A look at gap between filled and empty levels and maximum atomic spin moment in point defects in crystals that contain antimony

The table below lists the gap between filled and empty levels and maximum atomic spin moment of 6 point defects in crystals that contain antimony, all calculated with rVV10 in the unnamed code.

\begin{tabular}{lrrrr}
\hline
crystal & crystal structure & defect & gap between filled and empty levels (eV) & max. spin moment of an atom (μB) \\
\hline
GeBi2Sb2Te7 & P3m1 & Bi vacancy (site 1 of 2), cell of 47 atoms & 0.000 & 0.10 \\
Sb2Te3 & R-3m & close pair of Nb dopants, cell of 35 atoms & 0.049 & 0.68 \\
Sb2S3 & Pnma & W-doped, cell of 40 atoms & 0.000 & 1.42 \\
GeSb2Te4 & R3m & W-doped, cell of 28 atoms & 0.021 & 1.74 \\
MnSbS3 & R-3 & S vacancy, cell of 29 atoms & 0.221 & 3.09 \\
Sb2Te2Se & R-3m & Mn-doped, cell of 35 atoms & 0.000 & 3.83 \\
\hline
\end{tabular}

In this set, the maximum atomic spin moment does not follow the gap between filled and empty levels in any obvious way. Mn-doped Sb2Te2Se has the largest maximum atomic spin moment in the table, at 3.83 μB, and the Bi vacancy in GeBi2Sb2Te7 the smallest, at 0.10 μB.